# Computed elastic constant C13, elastic constant C12 and Young's modulus of crystals that contain tin

We calculated elastic constant C13, elastic constant C12 and Young's modulus for 12 crystals that contain tin. The method was MACE-MPA-0+D3(BJ), and the program was MACE.

```
crystal             C13 (GPa)  C12 (GPa)  Young's modulus (GPa)
GeSnO3 (R32)              110        147                   92.1
HfAl2SnO6 (P4/mmm)        126        146                  300.5
MgZnSn2O6 (R3)             96        134                  169.0
Sc2CdSnO6 (P-3m1)          80        117                   61.6
La2SnPbO6 (R-3)            40        100                   95.8
Sr2ZrSnO6 (P4/m)           91         94                  216.7
MgSn5O6 (P4mm)             29         83                   51.2
MgSn7O8 (I4mm)             36         82                   60.4
SnSiO4 (P-3m1)             72         65                   33.1
SnS2 (CdI2 type)           13         48                   64.7
Sn2TeS3 (R-3m)             27         24                   54.7
SnS2 (P4_2/nmc)            21         12                   34.3
```

The highest Young's modulus belongs to HfAl2SnO6. The lowest belongs to SnSiO4. Where the elastic constant C12 is higher, the Young's modulus is usually higher too. The tendency does not hold for GeSnO3 and Sr2ZrSnO6. GeSnO3 has a higher elastic constant C12 (147 GPa vs. 94 GPa). Its Young's modulus is nonetheless lower (92.1 GPa vs. 216.7 GPa). GeSnO3 and HfAl2SnO6 have nearly the same elastic constant C12, 147 GPa and 146 GPa. Their Young's modulus differs clearly: 92.1 GPa against 300.5 GPa.